Crystals of space group R-3m: calculated product of resistivity and mean free path and density

The product of resistivity and mean free path and density in this table belong to 10 crystals of space group R-3m and result from calculations with PBEsol in the unnamed plane-wave code.

| crystal | resistivity × mean free path (×10⁻¹⁶ Ω m²) | density (g/cm³) |
|---|---|---|
| Sc3N2 | 16.052 | 3.9 |
| BaSi2 | 25.132 | 4.0 |
| NaTiSe2 | 21.796 | 4.7 |
| Mg2Ni3B | 12.793 | 5.7 |
| Mg2Ni3N | 12.430 | 5.8 |
| Ga2AsP | 8.288 | 5.8 |
| ZrNbC2 | 10.925 | 7.3 |
| TaSiB2 | 7.261 | 8.7 |
| TiTaC2 | 9.377 | 10.1 |
| AlPt | 10.575 | 12.6 |

The product of resistivity and mean free path is largest for BaSi2, at 25.132 ×10⁻¹⁶ Ω m², and smallest for TaSiB2, at 7.261 ×10⁻¹⁶ Ω m². You can see a tendency for the product of resistivity and mean free path to be smaller where the density is higher. The tendency breaks for AlPt and Ga2AsP. With 12.6 g/cm³ against 5.8 g/cm³, the density of AlPt is higher, yet its product of resistivity and mean free path (10.575 ×10⁻¹⁶ Ω m²) is larger than that of Ga2AsP (8.288 ×10⁻¹⁶ Ω m²).